The table below lists minimum direct gaps for 6 crystals that contain phosphorus, calculated with PBE0-1/3 in VASP 6.6.1. Before the calculations, each structure was relaxed with r2SCAN. The mean atomic mass is not a calculated result. It follows from the formula.

```
crystal      structure  minimum direct gap (eV)  mean atomic mass (u)
P3N5              Imm2                     6.38                    20
Al7As3P4           R3m                     4.16                    38
Ga7As3P4           R3m                     3.12                    60
Ga2InAsP2        I-4m2                     2.72                    65
InP        zinc blende                     2.53                    73
In7As3P4           R3m                     1.88                    82
```

The ranking by mean atomic mass is the exact reverse of the ranking by minimum direct gap, without exception. Of the crystals, 3 contain indium. Their minimum direct gap averages 2.38 eV, against 4.55 eV for the remainder. Values of minimum direct gap range from 1.88 eV for In7As3P4 to 6.38 eV for P3N5.